Films that contain oxygen: band gap, surface energy and mean nearest-neighbour distance

So we have 10 films that contain oxygen. For each, the table shows the band gap, surface energy and mean nearest-neighbour distance, calculated with r2SCAN. The code was the unnamed code.

| crystal | crystal structure | film | band gap (eV) | surface energy (J/m²) | mean nearest-neighbour distance (Å) |
|---|---|---|---|---|---|
| Mg2V2O7(110) | C2/m | 15.1 Å | 3.050 | 0.682 | 1.766 |
| MgTiO3(0001) | R-3 | 18.7 Å | 2.878 | 2.127 | 1.875 |
| SrNiO3(10-10) | P6_3mc | 18.5 Å | 1.637 | 0.720 | 2.010 |
| Bi2SO2(100) | Pnnm | 5.7 Å | 1.500 | 0.584 | 2.280 |
| CsRbO2(100) | Imm2 | 8.4 Å | 1.416 | 0.405 | 2.139 |
| Ca2PtO4(100) | Pbam | 5.7 Å | 0.613 | 1.974 | 2.069 |
| TiNbO4(010) | Cmmm | 10.1 Å | 0.000 | 0.697 | 1.933 |
| Y2BiO2(100) | I4/mmm | 9.7 Å | 0.000 | 1.048 | 2.391 |
| TiIrO4(010) | Cmmm | 6.4 Å | 0.000 | 1.030 | 1.902 |
| AuO(001) | C2/c | 10.2 Å | 0.000 | 1.178 | 1.984 |

The surface energy runs from 0.405 J/m² for CsRbO2(100) up to 2.127 J/m² for MgTiO3(0001). Sort by the mean nearest-neighbour distance and look at the surface energy. It jumps around. No clear relation.